## Computed mean nearest-neighbour distance and density of states near the Fermi level for crystals that contain hafnium

For 9 crystals that contain hafnium, the mean nearest-neighbour distance and density of states near the Fermi level come from calculations with PBE in GPAW. The table collects them.

```
crystal,mean nearest-neighbour distance (Å),DOS within 0.2 eV of the Fermi level (states/eV per atom)
HfAu2 (I4/mmm),2.93,0.52
HfGa8 (I4/mmm),2.90,0.51
HfTiW4 (F-43m),2.82,0.43
HfRu3 (Cu3Au type),2.79,1.19
Hf2TiSi4Ge (Pm),2.52,0.45
Hf2TaNiSi4 (Pm),2.48,0.45
Hf2TiN3 (P-3m1),2.22,0.35
HfTa2O6 (P-3m1),2.15,0.33
HfWN2 (P3m1),2.01,0.27
```

As a tendency, the density of states near the Fermi level is higher in crystals whose mean nearest-neighbour distance is larger. Compare HfGa8 with HfRu3. The mean nearest-neighbour distance is 2.90 Å for HfGa8 and 2.79 Å for HfRu3. The density of states near the Fermi level is 0.51 states/eV per atom for HfGa8 and 1.19 states/eV per atom for HfRu3, so it is lower for the crystal with the larger mean nearest-neighbour distance. The mean nearest-neighbour distance of HfTiW4 is 2.82 Å, close to the 2.79 Å of HfRu3. The density of states near the Fermi level, however, is 0.43 states/eV per atom for HfTiW4 and 1.19 states/eV per atom for HfRu3.